The table lists the band gap, electron affinity and ionisation energy of 10 films that contain oxygen, calculated with LAK in VASP 6.6.1. Structural relaxation was carried out separately, with PBE, before these values were calculated.

| crystal | crystal structure | film | band gap (eV) | electron affinity (eV) | ionisation energy (eV) |
|---|---|---|---|---|---|
| Ag2O(111) | Pn-3m | 11.1 Å | 0.6 | 4.62 | 5.251 |
| Na6HgPb2O6(110) | – | 7 Å, Pb at the surface | 1.4 | 3.06 | 4.502 |
| Ta2O5(010) | Cmmm | 13.1 Å | 1.5 | 4.41 | 5.926 |
| Nb2O5(100) | C2/m | 19.4 Å | 1.9 | 4.27 | 6.170 |
| CaPbO2(100) | Pmma | 4.9 Å | 2.5 | 1.35 | 3.808 |
| MgO(110) | rock salt | 18.0 Å | 2.5 | 2.42 | 4.953 |
| LuNbO4(001) | P2_1 | 5.3 Å | 2.7 | 1.42 | 4.150 |
| GeO2(100) | rutile | 4.5 Å | 3.1 | 5.97 | 9.054 |
| Zr3Hf2O10(100) | – | 9 Å, Hf at the surface | 3.6 | 1.93 | 5.517 |
| SiO2(0001) | P3_221 | 5.5 Å | 4.0 | 4.63 | 8.666 |

The electron affinity ranges from 1.35 eV for CaPbO2(100) to 5.97 eV for GeO2(100). Where the electron affinity is larger, the ionisation energy is usually higher too, although the relation is not strict. The tendency does not hold for Ag2O(111) and Nb2O5(100). Although Ag2O(111) has a larger electron affinity (4.62 eV, against 4.27 eV for Nb2O5(100)), its ionisation energy of 5.251 eV is lower than the 6.170 eV of Nb2O5(100).